# Films with (110) faces that contain arsenic compared by minimum direct gap and ionisation energy

This table holds minimum direct gap and ionisation energy for 9 films with (110) faces that contain arsenic. The values come from PBE0@PBE calculations in GPAW. Structure relaxation was done separately, with PBE.

| crystal | crystal structure | film | minimum direct gap (eV) | ionisation energy (eV) |
|---|---|---|---|---|
| Na2LiGaAs2(110) | Cmce | 9.2 Å | 2.17 | 4.809 |
| In3SbAs2(110) | – | 13 Å, Sb at the surface | 1.28 | 5.188 |
| Ga5Sb3As2(110) | – | 11 Å, As at the surface | 1.52 | 5.272 |
| Al5Sb2As3(110) | – | 10 Å, Sb at the surface | 2.30 | 5.457 |
| InAs(110) | – | 13 Å, As at the surface | 1.47 | 5.541 |
| GaAs(110) | zinc blende | 4.1 Å | 3.10 | 5.986 |
| B7As2P5(110) | – | 11 Å, As at the surface | 2.92 | 6.000 |
| AlAs(110) | zinc blende | 8.1 Å | 2.98 | 6.140 |
| Cd2As2O7(110) | C2/m | 11.1 Å | 4.58 | 9.021 |

The minimum direct gap ranges from 1.28 eV for In3SbAs2(110) to 4.58 eV for Cd2As2O7(110). Crystals with a higher ionisation energy mostly have a larger minimum direct gap. Compare InAs(110) and Na2LiGaAs2(110): the ionisation energy is 5.541 eV against 4.809 eV, the minimum direct gap 1.47 eV against 2.17 eV, so InAs(110) combines a higher ionisation energy with a minimum direct gap that is smaller. Averaged over the 3 crystals that contain antimony, the minimum direct gap is 1.70 eV. The remaining crystals average 2.87 eV.